### Computed density of states near the Fermi level, work function and net spin moment per atom for films that contain copper

For 9 films that contain copper we calculated the density of states near the Fermi level, work function and net spin moment per atom with LDA, using CP2K. The results are collected in the table below. Before these calculations, all structures had been relaxed with PBEsol.

```
crystal         crystal structure                    film  DOS within 0.2 eV of the Fermi level (states/eV per atom)  work function (eV)  net moment per atom (μB)
Cu3SO2(101)                     –   8 Å, S at the surface                                                       0.54                 5.5                       0.0
Cu3SeO2(101)                    –  8 Å, Se at the surface                                                       0.55                 5.0                       0.0
MnAl2Cu(110)               P4/mmm                   4.0 Å                                                       0.57                 4.6                       0.8
MnAlCdCu(110)                P4mm                   8.0 Å                                                       0.57                 4.6                       0.8
CoCu2Ag(11-20)               P3m1                   3.9 Å                                                       0.67                 4.8                       0.5
CoCu3(110)                 P4/mmm                   3.5 Å                                                       0.68                 5.0                       0.5
CoCu2(001)                 I4/mmm                   5.5 Å                                                       0.93                 5.1                       0.6
Mn2CuSn(100)                 Ama2                   4.3 Å                                                       1.01                 4.5                       1.9
NiCu(110)               CsCl type                   7.9 Å                                                       1.36                 5.3                       0.2
```

- Group the rows into the 3 crystals that contain manganese and the rest. The first group has a mean net spin moment per atom of 1.2 μB, the second a mean of 0.3 μB.
- Sorting by net spin moment per atom and by work function gives broadly opposite orders, since crystals with a larger net spin moment per atom tend to have a smaller work function.
- CoCu2(001) and Cu3SeO2(101) go against this tendency. The net spin moment per atom of CoCu2(001) (0.6 μB) is larger than that of Cu3SeO2(101) (0.0 μB), yet its work function (5.1 eV) is larger than the work function of Cu3SeO2(101) (5.0 eV).